Point defects in crystals that contain tin: distance to the site's neighbours and change in volume per atom

We calculated the distance to the site's neighbours and change in volume per atom for 15 point defects in crystals that contain tin, using PBEsol in the unnamed plane-wave code, and collected the results in the table that follows.

| crystal | crystal structure | defect | mean distance to neighbours (Å) | change in volume (%) |
|---|---|---|---|---|
| Zn2Sn2Sb3As | C2 | Bi-doped, cell of 32 atoms | 2.8095 | 0.6 |
| CdAg2SnSeS3 | Cm | Co-doped, cell of 32 atoms | 2.2467 | -1.9 |
| IrSn2 | fluorite | 12.5% Ge | 2.6422 | -2.4 |
| SnPb3Se4 | Pm-3m | 25% Cl | 3.0412 | 0.7 |
| Si5Sn3 | Pmm2 | As-doped, cell of 32 atoms | 2.4625 | -1.5 |
| CdSnAs2 | P-4m2 | Si-doped, cell of 32 atoms | 2.5544 | -0.5 |
| Rh2Sn | Pnma | 25% In | 2.7468 | -0.3 |
| GeSn | Imm2 | 10% As | 2.7047 | 1.0 |
| SnO2 | Pa-3 | Te-doped, cell of 24 atoms | 2.1645 | 2.2 |
| Si2Ge3Sn | I-4m2 | 25% Ga, +1% biaxial strain in the (001) plane | 2.4576 | 1.1 |
| CuSn | NiAs type | Au-doped, cell of 32 atoms | 2.7349 | 1.5 |
| CaSnO3 | R-3 | 12.5% Ga | 2.0324 | -1.1 |
| Cu2ZnSnS4 | I-42m | Pb-doped, cell of 40 atoms | 2.7672 | 4.1 |
| PtSn3P2 | P1 | 12.5% Ge | 2.5791 | 0.8 |
| Si3Ge2SnN8 | Pm | 11.1% In | 2.0962 | 3.3 |

If you run down the column, Pb-doped Cu2ZnSnS4 has the largest change in volume per atom at 4.1 %, and IrSn2 with 12.5% Ge has the smallest at -2.4 %. Sorting by distance to the site's neighbours leaves the changes in volume per atom scattered, so for this set there is no clear link between them.